**Survey of crystals of three elements with respect to elastic constant C44, Poisson's ratio and Young's modulus**

Calculations with HSE06+D3 in VASP were carried out for 10 crystals of three elements. The table gives the resulting elastic constant C44, Poisson's ratio and Young's modulus. The mean atomic mass listed in the table is not a result of the calculations but follows directly from the chemical formula.

```
crystal,C44 (GPa),mean atomic mass (u),Poisson's ratio,Young's modulus (GPa)
Al2TeSe (P3m1),4.6,65.13,0.239,33.1
TeCO (R3m),1.7,51.87,0.230,6.5
ScSiSe3 (P-31m),4.1,61.99,0.245,37.4
Zr2Se3S (P-3m1),6.1,75.24,0.214,47.0
CSO (R3m),1.5,20.02,0.279,6.6
ScSiTe3 (P-31m),5.7,91.17,0.221,33.4
SeCO (R3m),1.5,35.66,0.253,6.5
ScSiS3 (P-31m),3.2,33.84,0.256,40.2
Zr2SeS3 (P-3m1),5.5,59.60,0.220,48.9
Ga2TeSe (P3m1),5.9,86.50,0.234,37.1
```

In general, the elastic constant C44 is lower where the Poisson's ratio is higher, with some exceptions. Not every pair follows the trend, however. Al2TeSe has a higher Poisson's ratio than TeCO, with 0.239 compared with 0.230, but its elastic constant C44 of 4.6 GPa is higher than the 1.7 GPa of TeCO.

The sequence ScSiS3 0.256, ScSiSe3 0.245, ScSiTe3 0.221 replaces one element by the next heavier member of its group, and the Poisson's ratio decreases at every step. The highest Poisson's ratio in the table belongs to CSO (0.279), the lowest to Zr2Se3S (0.214).